Change in volume per atom, density of states near the Fermi level and distance to the site's neighbours calculated for point defects in crystals that contain tellurium

For 14 point defects in crystals that contain tellurium, the change in volume per atom, density of states near the Fermi level and distance to the site's neighbours were computed at the r2SCAN+rVV10 level with VASP 6.6.1. The results are collected in the table.

```
crystal      crystal structure                      defect  change in volume (%)  DOS within 0.4 eV of the Fermi level (states/eV per atom)  mean distance to neighbours (Å)
ScGe2BiTe5                 R3m                    12.5% Al                -0.985                                                       0.32                           2.7215
Ta2Mo2TeS7                  Cm                    14.3% As                 0.637                                                       0.48                           2.6619
Ta2Ag2Te3S3               Amm2                    16.7% As                 0.299                                                       0.23                           2.6820
SiTe2                CdI2 type                    5.56% Au                 0.036                                                       0.35                           2.7689
GaGe2BiTe5                P3m1                       5% Br                 0.531                                                       0.32                           3.1989
Fe2TeO6               P4_2/mnm                     8.33% P                10.291                                                       0.20                           2.1841
Cd2TeSe                 P4/nmm                    12.5% Ga                -1.019                                                       0.16                           2.9550
PtTe                      R-3m  Au-doped, cell of 28 atoms                 0.534                                                       0.42                           2.7263
Sc2GeTe4                   R3m                       25% P                -9.390                                                       0.24                           2.4676
Ni11Ge2Te4                P4mm                       25% S                -4.350                                                       0.61                           2.1889
Sb2Te3                    Immm                    16.7% Bi                 1.708                                                       0.49                           3.1760
Pd2Te2SeS                   Pm   I-doped, cell of 24 atoms                 3.187                                                       0.43                           2.7598
Ge2Sb2Te5                P-3m1  Rh-doped, cell of 36 atoms                -1.980                                                       0.26                           2.7439
TiMo3Te6Se2               P3m1                    16.7% Sb                 2.269                                                       0.29                           3.0141
```

The values in the table give no indication of a clear link between the density of states near the Fermi level and the change in volume per atom.